What follows is a table of lattice parameter a and formation energy for 10 crystals of space group P6/mmm that contain iridium, computed with PBEsol in Quantum ESPRESSO. Only the mean atomic mass is not a calculated value here. It is taken from the formula of each crystal.

```
crystal,mean atomic mass (u),a (Å),formation energy (eV/atom)
MgGa6Ir6,122.8,5.39,-0.27
YIr3B2,114.5,5.41,-0.70
BaNbIr6Si4,124.7,5.51,-0.43
BaHfIr6Si4,131.8,5.53,-0.63
LaIr3B2,122.9,5.53,-0.65
BaTiIr6Si4,120.9,5.54,-0.52
BaZrIr6Si4,124.5,5.54,-0.66
BaScIr6Si4,120.7,5.57,-0.70
LaIr3Si2,128.6,5.59,-0.95
LaIr3SiGe,136.0,5.60,-0.82
```

On the whole, the lattice parameter a goes down as the formation energy goes up: where the formation energy is higher, the lattice parameter a is mostly smaller. An example that does not fit is BaTiIr6Si4, whose formation energy of -0.52 eV/atom is higher than the -0.70 eV/atom of YIr3B2, while its lattice parameter a, at 5.54 Å, is larger than the 5.41 Å of YIr3B2. The lattice parameter a is largest for LaIr3SiGe (5.60 Å) and smallest for MgGa6Ir6 (5.39 Å).